# Films with (100) faces that contain oxygen: computed minimum direct gap, ionisation energy and mean nearest-neighbour distance

The table below lists the minimum direct gap, ionisation energy and mean nearest-neighbour distance of 12 films with (100) faces that contain oxygen, all calculated with r2SCAN+D3(BJ) in the unnamed code.

| crystal | crystal structure | film | minimum direct gap (eV) | ionisation energy (eV) | mean nearest-neighbour distance (Å) |
|---|---|---|---|---|---|
| SrO2(100) | Cmcm | 7.7 Å | 2.975 | 4.305 | 1.82 |
| HfO2(100) | P4_2/nmc | 8.9 Å | 3.830 | 5.312 | 2.05 |
| ZnO(100) | P4_2/mnm | 5.5 Å | 1.811 | 5.455 | 1.86 |
| KLaHf2O6(100) | I-42m | 5.7 Å | 4.357 | 5.502 | 2.10 |
| ZrSO(100) | P4/nmm | 9.0 Å | 1.930 | 6.146 | 2.29 |
| BaBiClO2(100) | Cmcm | 5.8 Å | 3.133 | 6.461 | 2.42 |
| Ga2O3(100) | Pbcn | 7.4 Å | 3.174 | 6.756 | 1.89 |
| LaSbO4(100) | Pbcn | 8.1 Å | 3.152 | 6.866 | 2.01 |
| V2O5(100) | Pmmn | 8.8 Å | 1.771 | 7.418 | 1.68 |
| ZrTiO4(100) | I-4m2 | 3.9 Å | 4.358 | 7.492 | 1.90 |
| CdSO4(100) | Pmn2_1 | 9.8 Å | 4.042 | 7.918 | 1.60 |
| ScZrTaO6(100) | P4_2nm | 4.8 Å | 4.501 | 8.011 | 1.92 |

Judging from these values, mean nearest-neighbour distance and ionisation energy are not related in any evident manner.